Table of density and shortest interatomic distance for crystals of two elements

Below are density and shortest interatomic distance of 20 crystals of two elements. We calculated them with the unnamed code at the PBEsol level. The mean atomic mass is not a calculated result. It follows from the formula.

```
crystal	mean atomic mass (u)	density (g/cm³)	shortest distance (Å)
Ta5Si3 (I4/mcm)	123.63	13.2	2.40
PtS (P4_2/m)	113.57	11.2	2.30
Tl2S (antifluorite)	146.94	8.0	3.10
YRh (CsCl type)	95.91	8.2	2.93
Be2Re (P6_3/mmc)	68.08	11.7	2.14
MgPd (CsCl type)	65.36	7.0	2.72
BN (zinc blende)	12.41	3.5	1.56
RbAu5 (P6/mmm)	178.39	13.9	2.77
Ge3N4 (P6_3/m)	39.13	5.2	1.83
CsBr (CsCl type)	106.41	4.6	3.67
SiSe2 (Ibam)	62.01	3.6	2.29
NiSi (Pnma)	43.39	6.1	2.26
YB2 (P6/mmm)	36.84	5.2	1.89
SiO2 (Imma)	20.03	1.8	1.60
ZrO2 (anatase)	41.07	4.8	2.06
BaH2 (P-3m1)	46.45	5.5	2.26
SiAs (C2/m)	51.50	3.8	2.33
Al2Au (Fm-3m)	83.64	7.7	2.60
LiBr (wurtzite)	43.42	2.9	2.51
IrGe (Pnma)	132.43	14.3	2.48
```

On the whole, the mean atomic mass is higher in crystals whose shortest interatomic distance is larger. An example against the trend: MgPd has a shortest interatomic distance of 2.72 Å, PtS one of 2.30 Å. The mean atomic mass of MgPd is 65.36 u, which is lower than 113.57 u for PtS.